For 8 crystals of space group I-42d, the table gives the mean nearest-neighbour distance, band gap and density. These are calculated values, obtained with optB88-vdW in VASP. The mean atomic mass is fixed by the composition, so it is given here without any calculation.

```
crystal  mean nearest-neighbour distance (Å)  band gap (eV)  mean atomic mass (u)  density (g/cm³)
MgSiP2                                  2.34            1.5                  28.6             2.25
SiO2                                    1.63            5.8                  20.0             2.28
LiPN2                                   1.76            3.9                  16.5             2.91
MgSiAs2                                 2.45            1.3                  50.6             3.50
MgCdTe2                                 2.81            1.4                  98.0             4.67
AlCuTe2                                 2.62            1.0                  86.4             5.12
GaCuSe2                                 2.44            0.0                  72.8             5.34
InCuTe2                                 2.67            0.0                 108.4             5.78
```

The mean nearest-neighbour distance is largest for MgCdTe2, at 2.81 Å, and smallest for SiO2, at 1.63 Å. In most of the table, the mean atomic mass grows with the mean nearest-neighbour distance, so that a larger mean nearest-neighbour distance tends to come with a higher mean atomic mass. LiPN2 and SiO2 go against this. Although LiPN2 has the larger mean nearest-neighbour distance of the two (1.76 Å and 1.63 Å), its mean atomic mass of 16.5 u is lower than the 20.0 u of SiO2.